We calculated the gap between filled and empty levels and defect formation energy of 10 point defects in crystals that contain tin with PBE+D3(BJ), using GPAW, and the results are collected in the following table.

```
crystal	crystal structure	defect	gap between filled and empty levels (eV)	defect formation energy (eV)
TiSn2Se6	P-3m1	Ti vacancy, cell of 35 atoms	0.000	4.7
Ti2Sn2SeS7	P3m1	Sn-on-Ti antisite (next to 6 S), cell of 36 atoms	0.000	2.9
SnSe2	CdI2 type	Se-on-Sn antisite, cell of 27 atoms	0.462	2.1
PtSnS4	P2/m	S interstitial, cell of 25 atoms	0.203	1.9
HfSnSe2S2	P2/m	Se interstitial, cell of 25 atoms	0.431	1.1
Sn2I3Br	P3m1	I-on-Br antisite, cell of 24 atoms	1.659	0.3
PtSn2S6	P-3m1	Sn-on-Pt antisite, cell of 36 atoms	0.648	-0.5
SnS2	CdI2 type	Li interstitial, cell of 28 atoms	0.000	-1.7
MgSn2O3	P2_1/m	Mg-on-Sn antisite (site 1 of 2), cell of 24 atoms	1.483	-1.9
TiSnSeS3	P3m1	Ti-on-Sn antisite, cell of 24 atoms	0.000	-2.1
```

The highest defect formation energy in the table is that of the Ti vacancy in TiSn2Se6, at 4.7 eV, whereas the Ti-on-Sn antisite in TiSnSeS3, at -2.1 eV, has the lowest. We find no systematic dependence of the defect formation energy on the gap between filled and empty levels among these crystals. For the 5 crystals that contain selenium, the mean defect formation energy amounts to 1.7 eV. The remaining crystals average -0.4 eV. The defects considered are in the neutral charge state. Their energies are given for atoms exchanged with the pure elements.